Distance to the site's neighbours, change in volume per atom and density of states near the Fermi level in point defects in crystals that contain aluminium

I calculated the distance to the site's neighbours, change in volume per atom and density of states near the Fermi level of 9 point defects in crystals that contain aluminium with PBE, using GPAW 26.7.0, and the table lists the results.

```
crystal    crystal structure                      defect  mean distance to neighbours (Å)  change in volume (%)  DOS within 0.4 eV of the Fermi level (states/eV per atom)
Al4CuPt                 I422                      25% In                           3.0857                  7.46                                                      0.378
Al5Cu2Ag5               P3m1                    6.67% Pb                           3.2360                  4.26                                                      0.311
Al3Cu2                 P-3m1                    5.56% Sn                           2.8624                  2.51                                                      0.310
AlCu3             Cu3Au type  Cd-doped, cell of 32 atoms                           2.7132                  2.26                                                      0.296
Al5Cu3                  Pmm2                      20% Ga                           2.7579                  0.84                                                      0.328
Ti2AlGa                 Pmmm                    12.5% Cd                           2.8871                  0.88                                                      0.832
AlGa5In2                Fmmm                      10% Hg                           3.0913                  2.15                                                      0.408
Ti3AlC2             P6_3/mmc                     8.33% B                           2.1869                  0.85                                                      0.346
HfAl2            cubic Laves                    6.25% Au                           2.6195                  0.19                                                      0.388
```

No crystal here exceeds the change in volume per atom of Al4CuPt with 25% In, which is 7.46 %, and none falls below that of HfAl2 with 6.25% Au, which is 0.19 %. A larger change in volume per atom mostly goes with a larger distance to the site's neighbours in this table.

The distance to the site's neighbours of Al3Cu2 with 5.56% Sn is smaller than that of AlGa5In2 with 10% Hg (2.8624 Å against 3.0913 Å), even though Al3Cu2 with 5.56% Sn has the larger change in volume per atom (2.51 % against 2.15 %). Another case that does not fit is Cd-doped AlCu3 compared with Ti2AlGa with 12.5% Cd. With 2.26 % against 0.88 %, Cd-doped AlCu3 has the larger change in volume per atom, and still its distance to the site's neighbours of 2.7132 Å is smaller than the 2.8871 Å I obtain for Ti2AlGa with 12.5% Cd. Compare Al5Cu3 with 20% Ga and Ti3AlC2 with 8.33% B: similar change in volume per atom, 0.84 % and 0.85 %, but distinctly different distance to the site's neighbours, 2.7579 Å and 2.1869 Å.